Calculated band gap, electron affinity and ionisation energy for films with (100) faces

Here we look at 10 films with (100) faces. For each one, the table gives the band gap, electron affinity and ionisation energy as calculated with HSE06@PBE using GPAW 26.7.0. One detail to keep in mind is that the crystal structures were relaxed with LDA before these calculations were made.

| crystal | crystal structure | film | band gap (eV) | electron affinity (eV) | ionisation energy (eV) |
|---|---|---|---|---|---|
| In3AsP2(100) | Imm2 | 6.3 Å | 1.06 | 4.4 | 5.45 |
| SiGe4(100) | C2/m | 11.4 Å, H-capped | 1.63 | 3.3 | 4.90 |
| GaAlP2(100) | P-4m2 | 17.3 Å | 1.79 | 4.2 | 5.96 |
| Al3AsP2(100) | Imm2 | 7.8 Å | 2.05 | 4.0 | 6.10 |
| ZnGeN2(100) | Pna2_1 | 13.5 Å | 2.42 | 4.0 | 6.38 |
| B3PN2(100) | Imm2 | 8.3 Å | 2.72 | 3.9 | 6.58 |
| MgGeN2(100) | Pna2_1 | 13.7 Å | 2.77 | 3.0 | 5.72 |
| PbClF(100) | P4/nmm | 8.0 Å | 4.80 | 2.5 | 7.31 |
| Li2LuCl5(100) | I4/m | 8.1 Å | 5.24 | 3.3 | 8.53 |
| ZrHfO4(100) | Pmmn | 3.5 Å | 5.49 | 1.7 | 7.15 |

Looking down the column, In3AsP2(100) has the largest electron affinity in the table (4.4 eV), while ZrHfO4(100) has the smallest (1.7 eV). As a general pattern, the band gap tends to be smaller where the electron affinity is larger. Some crystals may not follow it. Not every pair follows it. Compare ZnGeN2(100) and SiGe4(100): the electron affinity of ZnGeN2(100) is 4.0 eV, that of SiGe4(100) is 3.3 eV, but for the band gap we find 2.42 eV for ZnGeN2(100) and 1.63 eV for SiGe4(100), so the band gap of ZnGeN2(100) is larger. The 4 crystals that contain phosphorus have a mean electron affinity of 4.1 eV. For the others, the mean is 3.0 eV.